Computed Fermi velocity, volume per atom and density of states near the Fermi level for crystals that contain silver

For 6 crystals that contain silver, the table gives the Fermi velocity, volume per atom and density of states near the Fermi level. The calculations used TM as implemented in VASP. The column for mean atomic mass is derived from the formula alone.

```
crystal                mean Fermi velocity (×10⁵ m/s)  mean atomic mass (u)  volume per atom (Å³)  DOS within 0.2 eV of the Fermi level (states/eV per atom)
MgAgSb (half-Heusler)                             7.0                  84.6                 22.46                                                       0.16
AgPd2Sn (P4/mmm)                                  5.1                 109.9                 16.45                                                       0.55
AgPd3 (Cmmm)                                      3.3                 106.8                 15.17                                                       1.11
CuAg2 (I4/mmm)                                   10.5                  93.1                 14.99                                                       0.28
NbCo2Ag (Heusler)                                 3.2                  79.7                 13.35                                                       0.43
Cu3Ag (Cmmm)                                      9.8                  74.6                 12.76                                                       0.30
```

Of all entries, CuAg2 has the highest Fermi velocity (10.5 ×10⁵ m/s). NbCo2Ag has the lowest (3.2 ×10⁵ m/s). There is a tendency for the density of states near the Fermi level to decrease as the Fermi velocity increases. An exception is AgPd2Sn. Its Fermi velocity is higher than that of NbCo2Ag (5.1 ×10⁵ m/s against 3.2 ×10⁵ m/s), but its density of states near the Fermi level is higher: 0.55 states/eV per atom against 0.43 states/eV per atom.